The density, Fermi velocity and mean nearest-neighbour distance of 11 crystals that contain nitrogen are given below. These values come from calculations with RPBE in VASP.

```json
[
  {"crystal": "NbN (wurtzite)", "density (g/cm³)": 6.62, "mean Fermi velocity (×10⁵ m/s)": 3.1, "mean nearest-neighbour distance (Å)": 1.989},
  {"crystal": "NbN (zinc blende)", "density (g/cm³)": 6.48, "mean Fermi velocity (×10⁵ m/s)": 3.6, "mean nearest-neighbour distance (Å)": 2.072},
  {"crystal": "MoN (NiAs type)", "density (g/cm³)": 8.94, "mean Fermi velocity (×10⁵ m/s)": 6.6, "mean nearest-neighbour distance (Å)": 2.189},
  {"crystal": "W2N (CdI2 type)", "density (g/cm³)": 16.84, "mean Fermi velocity (×10⁵ m/s)": 4.5, "mean nearest-neighbour distance (Å)": 2.191},
  {"crystal": "TaMoN2 (Pmm2)", "density (g/cm³)": 11.81, "mean Fermi velocity (×10⁵ m/s)": 4.2, "mean nearest-neighbour distance (Å)": 2.213},
  {"crystal": "TaWN2 (Pmm2)", "density (g/cm³)": 15.18, "mean Fermi velocity (×10⁵ m/s)": 4.9, "mean nearest-neighbour distance (Å)": 2.224},
  {"crystal": "TaN (NiAs type)", "density (g/cm³)": 14.61, "mean Fermi velocity (×10⁵ m/s)": 4.7, "mean nearest-neighbour distance (Å)": 2.254},
  {"crystal": "Sc2CN (R-3m)", "density (g/cm³)": 3.85, "mean Fermi velocity (×10⁵ m/s)": 4.1, "mean nearest-neighbour distance (Å)": 2.302},
  {"crystal": "Hf2PN (R-3m)", "density (g/cm³)": 11.15, "mean Fermi velocity (×10⁵ m/s)": 4.1, "mean nearest-neighbour distance (Å)": 2.394},
  {"crystal": "In2CN (R-3m)", "density (g/cm³)": 7.61, "mean Fermi velocity (×10⁵ m/s)": 4.8, "mean nearest-neighbour distance (Å)": 2.401},
  {"crystal": "Y2CN (R-3m)", "density (g/cm³)": 5.31, "mean Fermi velocity (×10⁵ m/s)": 3.6, "mean nearest-neighbour distance (Å)": 2.500}
]
```

Of all the crystals, Y2CN has the largest mean nearest-neighbour distance, with 2.500 Å. At the other end stands NbN (wurtzite), with 1.989 Å. We look for a trend between the mean nearest-neighbour distance and the density. This table shows none. Compare MoN and W2N. Their mean nearest-neighbour distances are nearly equal, 2.189 Å and 2.191 Å. Their densities differ clearly, 8.94 g/cm³ against 16.84 g/cm³.